Point defects in crystals that contain oxygen: maximum atomic spin moment and change in volume per atom

The table below lists the maximum atomic spin moment and change in volume per atom of 9 point defects in crystals that contain oxygen. I calculated all values with PBEsol in the unnamed plane-wave code.

| crystal | crystal structure | defect | max. spin moment of an atom (μB) | change in volume (%) |
|---|---|---|---|---|
| HfSnO4 | P-42_1m | Er-doped, cell of 24 atoms | 3.103 | 1.4 |
| GeO2 | rutile | V-doped, cell of 24 atoms | 0.820 | 0.5 |
| Ga2O3 | C2/m | 12.5% Ni | 0.738 | -1.2 |
| Ti3SnO8 | Immm | 3.12% N | 0.566 | 0.6 |
| CaTiO3 | Pnma | P-doped, cell of 40 atoms | 0.381 | 4.6 |
| LaVO4 | P2_1/c | Hf-doped, cell of 24 atoms | 0.351 | 3.4 |
| Y2O3 | Ia-3 | As-doped, cell of 40 atoms | 0.265 | 2.5 |
| ScSbO4 | I-4 | 6.25% F | 0.201 | 1.1 |
| Bi2O3 | P31c | Ge-doped, cell of 40 atoms | 0.133 | -0.7 |

The largest maximum atomic spin moment in the table belongs to Er-doped HfSnO4 (3.103 μB), the smallest to Ge-doped Bi2O3 (0.133 μB). Sorting the table by maximum atomic spin moment does not bring the change in volume per atom values into any recognizable order.